Results for films that contain oxygen: electron affinity and minimum direct gap

For 10 films that contain oxygen I calculated the electron affinity and minimum direct gap with LDA, using Quantum ESPRESSO 7.5. The results are in the table. The geometries came from an earlier relaxation with PBEsol.

```
crystal,crystal structure,film,electron affinity (eV),minimum direct gap (eV)
Al2O3(0001),R-3c,6.5 Å,2.4,5.1
HfO2(100),–,"12 Å, O at the surface",4.0,4.1
SiO2(0001),P3_121,10.9 Å,5.0,3.7
ZrTiO4(010),P2_1/m,7.2 Å,4.2,3.3
Ga2O3(0001),R-3c,9.0 Å,4.4,2.9
CsSbO2(001),C2/c,9.4 Å,2.3,2.3
TiO2(110),rutile,13.0 Å,5.7,2.0
Nb2O5(100),C2/m,19.3 Å,4.9,1.9
Na2O(111),antifluorite,12.8 Å,1.7,1.7
NbNO(001),P2_1/c,7.6 Å,5.6,1.6
```

There was no clear trend between the electron affinity and the minimum direct gap in this set. Al2O3(0001) had the largest minimum direct gap in the table (5.1 eV), and NbNO(001) had the smallest minimum direct gap (1.6 eV).